**Elastic constant C13, maximum zone-centre phonon frequency without LO shift and elastic constant C12 of crystals that contain iron**

Here you find 9 crystals that contain iron, each with its elastic constant C13, maximum zone-centre phonon frequency without LO shift and elastic constant C12. These numbers come from PET-OMat-S calculations run in UPET.

| crystal | C13 (GPa) | max. phonon at Γ, no LO shift (cm⁻¹) | C12 (GPa) |
|---|---|---|---|
| Fe2Co2Au3 (I4mm) | 138.8 | 225 | 119.3 |
| Fe4Si3Sn (R3) | 87.6 | 412 | 96.5 |
| Ca2LaFeO6 (R-3) | 50.0 | 543 | 85.7 |
| FeCo4Ni3 (P-4m2) | 153.1 | 262 | 135.6 |
| Fe2NCl (P3m1) | 23.8 | 598 | 90.8 |
| GaFe2Co3 (P4/mmm) | 148.4 | 284 | 142.7 |
| MnFe2 (P-3m1) | 107.7 | 276 | 138.5 |
| Zr2FeAu3 (R-3m) | 111.0 | 276 | 122.0 |
| Fe3Pd2Pt (P4/mmm) | 124.2 | 241 | 38.1 |

Crystals with a higher maximum zone-centre phonon frequency without LO shift mostly have a lower elastic constant C13. FeCo4Ni3 and Fe2Co2Au3 go against this tendency. With a maximum zone-centre phonon frequency without LO shift of 262 cm⁻¹, FeCo4Ni3 is above Fe2Co2Au3 (225 cm⁻¹), while the elastic constant C13 of FeCo4Ni3, 153.1 GPa, is higher than that of Fe2Co2Au3, 138.8 GPa. Likewise, GaFe2Co3 does not follow the tendency when set beside Fe3Pd2Pt. Its maximum zone-centre phonon frequency without LO shift (284 cm⁻¹) is higher than that of Fe3Pd2Pt (241 cm⁻¹), while its elastic constant C13 (148.4 GPa) is higher than that of Fe3Pd2Pt (124.2 GPa). Of all crystals here, Fe2Co2Au3 comes out with the lowest maximum zone-centre phonon frequency without LO shift, 225 cm⁻¹. At the other end is Fe2NCl, with 598 cm⁻¹. Averaged over the 3 crystals that contain cobalt, the maximum zone-centre phonon frequency without LO shift is 257 cm⁻¹. For the remaining crystals the mean is 391 cm⁻¹.